## A table of crystals that contain gallium with their elastic constant C11 and elastic constant C33

Calculations with CHGNet 0.3.0 in the chgnet package give the elastic constant C11 and elastic constant C33 for the 9 crystals that contain gallium in the table below.

<table>
<tr><th>crystal</th><th>structure</th><th>C11 (GPa)</th><th>C33 (GPa)</th></tr>
<tr><td>CsGaTc2O6</td><td>P4/mmm</td><td>246.61</td><td>419.98</td></tr>
<tr><td>Ga2MoO6</td><td>P4_2/mnm</td><td>184.22</td><td>315.51</td></tr>
<tr><td>Ga2O3</td><td>R-3c</td><td>311.44</td><td>238.90</td></tr>
<tr><td>Ga2BAs3</td><td>P3m1</td><td>93.39</td><td>124.04</td></tr>
<tr><td>GaP</td><td>R-3m</td><td>87.34</td><td>85.69</td></tr>
<tr><td>GaAlP2</td><td>P-4m2</td><td>102.68</td><td>85.44</td></tr>
<tr><td>GaSb</td><td>R-3m</td><td>56.35</td><td>63.97</td></tr>
<tr><td>Ga3SbAs2</td><td>P3m1</td><td>40.05</td><td>54.24</td></tr>
<tr><td>GaInSb2</td><td>P3m1</td><td>42.48</td><td>53.55</td></tr>
</table>

In most of the table, the elastic constant C11 grows with the elastic constant C33, so that a higher elastic constant C33 tends to come with a higher elastic constant C11. CsGaTc2O6 and Ga2O3 go against the tendency. Although the elastic constant C33 of CsGaTc2O6 is higher (419.98 GPa versus 238.90 GPa), its elastic constant C11 is lower than that of Ga2O3 (246.61 GPa versus 311.44 GPa). Of all the crystals in the table, CsGaTc2O6 has the highest elastic constant C33, 419.98 GPa, and GaInSb2 the lowest, 53.55 GPa.